Computed mean nearest-neighbour distance and surface energy for a set of films with (001) faces that contain nitrogen

Calculations with SevenNet-0 in SevenNet give the mean nearest-neighbour distance and surface energy of the 18 films with (001) faces that contain nitrogen listed below.

| crystal | crystal structure | film | mean nearest-neighbour distance (Å) | surface energy (J/m²) |
|---|---|---|---|---|
| InN(001) | rock salt | 20.9 Å | 2.295 | 0.23 |
| GaN(001) | rock salt | 10.6 Å | 2.098 | 0.58 |
| Ca3AsN(001) | Pnma | 10.0 Å | 2.486 | 0.60 |
| GdN(001) | rock salt | 14.8 Å | 2.396 | 0.73 |
| BaSiN2(001) | Cmce | 3.8 Å | 1.887 | 0.91 |
| HfN(001) | rock salt | 20.4 Å | 2.207 | 1.02 |
| TaNO(001) | C2/m | 12.8 Å | 1.946 | 1.06 |
| ZrN(001) | rock salt | 4.6 Å | 2.154 | 1.12 |
| ScN(001) | rock salt | 6.7 Å | 2.240 | 1.19 |
| Nb3N5(001) | Cmcm | 5.2 Å | 1.940 | 1.20 |
| TiN(001) | rock salt | 8.4 Å | 2.080 | 1.41 |
| Ti6CN5(001) | Cmmm | 12.8 Å | 2.088 | 1.47 |
| HfTi4N4(001) | I4/m | 6.3 Å | 2.055 | 1.47 |
| Ti2N(001) | I4_1/amd | 6.6 Å | 2.020 | 1.89 |
| Zr3CN2(001) | Immm | 9.9 Å | 2.231 | 2.01 |
| HfTiN2(001) | Pmmn | 18.7 Å | 2.151 | 2.45 |
| HfTi4N5(001) | Immm | 15.3 Å | 2.086 | 2.46 |
| Hf3C2N(001) | Immm | 4.8 Å | 2.268 | 3.49 |

The mean nearest-neighbour distance does not follow the surface energy in any clear way within this set.